Crystals that contain mercury, bulk modulus, Young's modulus and maximum zone-centre phonon frequency without LO shift

For 13 crystals that contain mercury I ran PBEsol calculations in GPAW to get the bulk modulus, Young's modulus and maximum zone-centre phonon frequency without LO shift. The values are in the table.

| crystal | structure | bulk modulus (GPa) | Young's modulus (GPa) | max. phonon at Γ, no LO shift (cm⁻¹) |
|---|---|---|---|---|
| ZnHgS2 | P6_3mc | 66 | 59.57 | 332 |
| GaCuHg2Se4 | I-4 | 60 | 54.60 | 245 |
| Cu2HgSiTe3S | Cm | 60 | 62.84 | 437 |
| LaHg | CsCl type | 58 | 45.77 | 81 |
| Hg2SeS | R3m | 55 | 40.13 | 245 |
| Hg3TeS2 | I-4m2 | 53 | 36.92 | 247 |
| HgSe | zinc blende | 51 | 38.54 | 127 |
| MgCd2HgSe4 | Cm | 50 | 41.06 | 280 |
| Cd2HgTe2S | Imm2 | 47 | 38.97 | 238 |
| HgPbTe2 | P4/mmm | 47 | 46.26 | 100 |
| Hg2TeSe | R3m | 46 | 37.23 | 161 |
| HgTe | zinc blende | 42 | 37.96 | 110 |
| Rb4HgP2 | R-3m | 16 | 19.77 | 322 |

I see a tendency for the bulk modulus to be higher where the Young's modulus is higher. Compare Cd2HgTe2S and Hg3TeS2. The Young's modulus of Cd2HgTe2S is higher (38.97 GPa against 36.92 GPa), and still its bulk modulus is lower (47 GPa against 53 GPa). The same kind of break shows up for HgPbTe2 and Hg2SeS. With 46.26 GPa, HgPbTe2 has a higher Young's modulus than Hg2SeS with 40.13 GPa, but HgPbTe2 ends up with the lower bulk modulus, 47 GPa versus 55 GPa. Of all rows, Cu2HgSiTe3S shows the highest Young's modulus, at 62.84 GPa. The lowest Young's modulus belongs to Rb4HgP2, at 19.77 GPa.

These calculations don't tell me whether all of these crystals can actually be made. Some exist only on paper.